### Computed values of band gap, work function and surface energy for films that contain sulfur

For 14 films that contain sulfur, the band gap, work function and surface energy were calculated with PBE, using GPAW 26.7.0, and the results are collected in the following table.

<table>
<tr><th>crystal</th><th>crystal structure</th><th>film</th><th>band gap (eV)</th><th>work function (eV)</th><th>surface energy (J/m²)</th></tr>
<tr><td>BaTaS3(10-10)</td><td>P6_3/mmc</td><td>18.0 Å</td><td>0.0</td><td>3.0</td><td>0.2</td></tr>
<tr><td>CuS(0001)</td><td>P6_3/mmc</td><td>22.0 Å</td><td>0.0</td><td>3.7</td><td>0.6</td></tr>
<tr><td>KNi2S2(101)</td><td>I4/mmm</td><td>7.3 Å</td><td>0.0</td><td>4.2</td><td>0.3</td></tr>
<tr><td>PbS(110)</td><td>rock salt</td><td>6.4 Å</td><td>0.0</td><td>4.3</td><td>0.6</td></tr>
<tr><td>Pb2SeS(11-20)</td><td>R-3m</td><td>6.4 Å</td><td>0.0</td><td>4.4</td><td>0.5</td></tr>
<tr><td>KMnS2(001)</td><td>C2/c</td><td>12.2 Å</td><td>0.0</td><td>4.6</td><td>0.5</td></tr>
<tr><td>TiMoCS(11-20)</td><td>P-6m2</td><td>6.4 Å</td><td>0.0</td><td>4.6</td><td>1.6</td></tr>
<tr><td>Hf2P2S(10-11)</td><td>P-3m1</td><td>12.4 Å</td><td>0.0</td><td>4.8</td><td>−0.3</td></tr>
<tr><td>Ni2SeS(11-20)</td><td>P-6m2</td><td>3.6 Å</td><td>0.0</td><td>4.8</td><td>0.1</td></tr>
<tr><td>Nb2CS(010)</td><td>Imm2</td><td>6.4 Å</td><td>0.0</td><td>4.9</td><td>1.8</td></tr>
<tr><td>MoSO(100)</td><td>Cmmm</td><td>10.4 Å</td><td>0.0</td><td>5.0</td><td>0.5</td></tr>
<tr><td>CrAuS2(11-20)</td><td>R-3m</td><td>5.3 Å</td><td>0.0</td><td>5.1</td><td>0.7</td></tr>
<tr><td>CuAgS2(010)</td><td>P2_1/c</td><td>7.2 Å</td><td>0.0</td><td>5.2</td><td>0.5</td></tr>
<tr><td>ZnCuSeS(11-20)</td><td>P3m1</td><td>5.7 Å</td><td>0.0</td><td>5.6</td><td>0.4</td></tr>
</table>

No clear relation between the surface energy and the work function can be seen in this table.